## Minimum direct gaps for a set of crystals that contain lead

For 16 crystals that contain lead, the minimum direct gaps were calculated with r2SCAN, using VASP 6.6.1, and are collected in the table below. All crystal structures had first been relaxed with rev-vdW-DF2, and the calculations start from these. The mean atomic mass is simply worked out from the formula, not obtained from the calculations.

```
crystal     structure  minimum direct gap (eV)  mean atomic mass (u)
PbF4           I4/mmm                     2.64                 56.64
Pb3AsPO8          R3m                     3.65                 65.81
PbSeO3         P2_1/m                     3.31                 66.83
ZnPb2O3        P4/nmm                     1.56                 87.96
SnPbO2         P2_1/m                     2.35                 89.48
SnPbO2           Pma2                     2.19                 89.48
ZnPb3O4            Cm                     1.09                 93.87
SnPb3O4          I4mm                     2.19                100.54
SnPb3O4          Pmm2                     2.50                100.54
SnPb3O4            Pm                     1.96                100.54
AgPb4ClO4        P4/n                     2.82                103.61
SnPbAsP           R3m                     0.53                107.95
PbO              Cmce                     2.16                111.60
PbSb2Te4         R-3m                     0.35                137.30
Pb8TeSe5S2         Pm                     0.52                140.26
PbBi2Te4         R-3m                     0.70                162.22
```

As a tendency, a larger minimum direct gap goes with a lower mean atomic mass. A few crystals may depart from it. Compare AgPb4ClO4 with ZnPb2O3: the minimum direct gap is larger for AgPb4ClO4 (2.82 eV) than for ZnPb2O3 (1.56 eV), while the mean atomic mass of AgPb4ClO4 (103.61 u) is higher than that of ZnPb2O3 (87.96 u). This is an exception to the tendency. The largest minimum direct gap belongs to Pb3AsPO8, at 3.65 eV. The smallest minimum direct gap belongs to PbSb2Te4, at 0.35 eV.